The work function and surface energy of films that contain lithium

In this example, VASP and PBEsol were used to calculate the work function and surface energy for 17 films that contain lithium, and the results are collected in the table below.

```
crystal,crystal structure,film,work function (eV),surface energy (J/m²)
Li2AgP(0001),P6_3/mmc,19.0 Å,2.01,0.5
Li9Al4(001),P-1,5.1 Å,2.92,0.6
Li4RhH4(001),I4/m,8.0 Å,3.12,0.7
LiGd(110),CsCl type,5.2 Å,3.15,0.7
Li2Ga(010),Cmcm,4.7 Å,3.29,1.1
BaLi4P2(110),I4_1/amd,4.9 Å,3.30,0.8
LiGaAu(110),half-Heusler,14.9 Å,3.35,0.7
Li2GaRh(110),F-43m,4.2 Å,3.45,1.0
LiRh(11-20),WC type,3.9 Å,3.58,1.8
LiAg3(10-11),P6_3/mmc,10.1 Å,3.59,1.0
Li2CdAg(100),F-43m,6.9 Å,3.67,0.8
Li2AgGe(110),Heusler,6.6 Å,3.89,0.8
Li2AlGa2As(11-20),P3m1,8.5 Å,3.89,0.7
LiGaAg2(110),Heusler,8.8 Å,4.15,0.9
LiMnPd2(110),Heusler,4.3 Å,4.22,1.4
Li3Ga2(0001),R-3m,18.4 Å,4.33,1.9
LiCoO2(11-20),P6_3mc,5.6 Å,4.56,2.1
```

Among these crystals, LiCoO2(11-20) has the largest work function (4.56 eV). The smallest value, 2.01 eV, is found for Li2AgP(0001). As a general pattern, the surface energy tends to be higher where the work function is larger. Some crystals may not follow it. Not every pair follows it. Compare Li2AlGa2As(11-20) and Li2Ga(010): the work function of Li2AlGa2As(11-20) is 3.89 eV, that of Li2Ga(010) is 3.29 eV, but for the surface energy we find 0.7 J/m² for Li2AlGa2As(11-20) and 1.1 J/m² for Li2Ga(010), so the surface energy of Li2AlGa2As(11-20) is lower. For a further exception, take LiGaAg2(110) and LiRh(11-20). You would expect LiGaAg2(110), with the larger work function of 4.15 eV against 3.58 eV, to follow the trend. Its surface energy, however, is lower: 0.9 J/m² for LiGaAg2(110) compared with 1.8 J/m² for LiRh(11-20). Even with almost the same work function, 3.58 eV for LiRh(11-20) and 3.59 eV for LiAg3(10-11), these two crystals differ clearly in surface energy, at 1.8 J/m² and 1.0 J/m².